Calculations with PBE, carried out in VASP 6.6.1, provided the densities of the 11 crystals that contain selenium given in the table. Mean atomic masses were obtained from the chemical formulas rather than from the calculations.

| crystal | structure | density (g/cm³) | mean atomic mass (u) |
|---|---|---|---|
| Li3HSe | Pm-3m | 2.73 | 20.16 |
| Be3Se2O | P6_3/mmc | 4.23 | 33.50 |
| Ca2Se | CdI2 type | 2.65 | 53.04 |
| Al3SiSe4 | I4/mmm | 4.32 | 53.11 |
| ZnSe | P-6m2 | 5.26 | 72.18 |
| TiPdSe2 | Pmmm | 5.57 | 78.06 |
| CaSnSe | P6_3/mmc | 4.61 | 79.25 |
| MgCd2Se3 | P-3m1 | 5.90 | 81.01 |
| NaWSe3 | Cmmm | 6.85 | 88.75 |
| BaCd3Se4 | Cmmm | 4.91 | 98.81 |
| Zr3W4Se | P4/mmm | 12.14 | 136.00 |

The highest density in the table is found for Zr3W4Se, at 12.14 g/cm³, and the lowest for Ca2Se, at 2.65 g/cm³. In general, a higher mean atomic mass is accompanied by a higher density. One deviation from the trend is found when CaSnSe is compared with ZnSe: with a higher mean atomic mass (79.25 u against 72.18 u), CaSnSe nevertheless has a density that is lower (4.61 g/cm³ against 5.26 g/cm³). Since density is the mean atomic mass divided by the volume per atom, the lower density of CaSnSe relative to ZnSe results from the larger volume taken up by its atoms (28.6 Å³ against 22.8 Å³), despite their greater mass.